The table below lists the density of states near the Fermi level, electron mean free path at 300 K, phonon-limited resistivity at 300 K and volume per atom of 9 crystals that contain germanium. All values were calculated with r2SCAN in the unnamed plane-wave code.

| crystal | DOS within 0.2 eV of the Fermi level (states/eV per atom) | electron mean free path at 300 K (nm) | resistivity from phonons at 300 K (μΩ cm) | volume per atom (Å³) |
|---|---|---|---|---|
| CaCu2Ge2 (I4/mmm) | 0.30 | 13 | 9.9 | 17.235 |
| V2Si3Ge (Amm2) | 0.40 | 10 | 12.2 | 13.026 |
| TiNbSi3Ge (C2) | 0.25 | 19 | 12.6 | 14.709 |
| BaCuGe3 (I4mm) | 0.20 | 14 | 15.1 | 21.188 |
| SrCuAuGe2 (I-4m2) | 0.30 | 8 | 17.3 | 19.964 |
| TiGe2 (P6_222) | 0.42 | 7 | 19.7 | 15.778 |
| BaIn2AuGe (I4mm) | 0.31 | 10 | 22.6 | 25.968 |
| SrCuPdGe2 (I-4m2) | 0.45 | 6 | 23.3 | 19.207 |
| ScRuGe (P-62m) | 0.27 | 4 | 77.4 | 16.112 |

The highest phonon-limited resistivity at 300 K in the table is found for ScRuGe (77.4 μΩ cm), and the lowest phonon-limited resistivity at 300 K for CaCu2Ge2 (9.9 μΩ cm). It can be seen that electron mean free path at 300 K and phonon-limited resistivity at 300 K mostly run in opposite directions: the crystals with a longer electron mean free path at 300 K usually have a lower phonon-limited resistivity at 300 K. The trend does not hold everywhere. Compared with CaCu2Ge2, TiNbSi3Ge has a longer electron mean free path at 300 K (19 nm against 13 nm), but its phonon-limited resistivity at 300 K is higher (12.6 μΩ cm against 9.9 μΩ cm). A second case of this kind is given by BaCuGe3 and V2Si3Ge. The electron mean free path at 300 K is 14 nm for BaCuGe3 and 10 nm for V2Si3Ge, so it is longer for BaCuGe3. The phonon-limited resistivity at 300 K, however, is 15.1 μΩ cm for BaCuGe3 and 12.2 μΩ cm for V2Si3Ge, which means that it is higher for BaCuGe3.